# Band gap, density and formation energy of crystals of space group I-42m

For each of 8 crystals of space group I-42m, band gap, density and formation energy are given. These were obtained with PBEsol, run in VASP.

\begin{tabular}{lrrr}
\hline
crystal & band gap (eV) & density (g/cm³) & formation energy (eV/atom) \\
\hline
SrCaPb2O6 & 0.22 & 7.37 & -1.7671 \\
Al3InAs4 & 1.28 & 4.27 & -0.3727 \\
MnCu2PtS4 & 0.00 & 6.08 & -0.2895 \\
HfTi3Se8 & 0.00 & 6.14 & -0.8664 \\
AlNi2AgTe4 & 0.00 & 6.14 & -0.1112 \\
NbCu3Se4 & 0.15 & 5.86 & -0.3107 \\
TiZnCu2Se4 & 0.42 & 5.37 & -0.5513 \\
BaCaTa2O6 & 0.00 & 8.05 & -2.9297 \\
\hline
\end{tabular}

A tendency is seen: as the band gap rises, the density mostly falls. Compare SrCaPb2O6 (band gap 0.22 eV, density 7.37 g/cm³) with MnCu2PtS4 (band gap 0.00 eV, density 6.08 g/cm³). SrCaPb2O6 has the larger band gap, yet the higher density.